# Calculated minimum direct gap and volume per atom of crystals that contain gallium

The following table holds results for 10 crystals that contain gallium, namely their minimum direct gap and volume per atom. These were computed with PBEsol in SIESTA 5.4.2. The mean atomic mass is taken from the formula of each crystal and does not come from the calculations.

| crystal | structure | mean atomic mass (u) | minimum direct gap (eV) | volume per atom (Å³) |
|---|---|---|---|---|
| GaCuPCl | R3m | 49.9 | 1.634 | 20.22 |
| ScGa4InN6 | P3m1 | 43.6 | 0.994 | 12.69 |
| GaInAg2Te4 | I-4 | 113.8 | 0.210 | 31.65 |
| GaAlN2 | Pmn2_1 | 31.2 | 2.917 | 11.02 |
| Al4GaInN6 | P3m1 | 31.4 | 1.507 | 11.50 |
| AlGa2Sb3 | Imm2 | 88.6 | 0.460 | 29.17 |
| Ga2O3 | R3m | 37.5 | 1.729 | 10.45 |
| Y2AlGa2N5 | R-3m | 41.4 | 1.468 | 11.25 |
| ScGa2In3N6 | Cm | 51.1 | 0.856 | 14.03 |
| GaInCu2S4 | I-4 | 55.0 | 0.601 | 19.75 |

The largest minimum direct gap in the table belongs to GaAlN2 (2.917 eV), and the smallest to GaInAg2Te4 (0.210 eV). In this table, a larger minimum direct gap mostly goes along with a lower mean atomic mass. Y2AlGa2N5 and GaCuPCl are one counterexample. The minimum direct gap of GaCuPCl (1.634 eV) is larger than that of Y2AlGa2N5 (1.468 eV), but the mean atomic mass of GaCuPCl (49.9 u) is higher than that of Y2AlGa2N5 (41.4 u).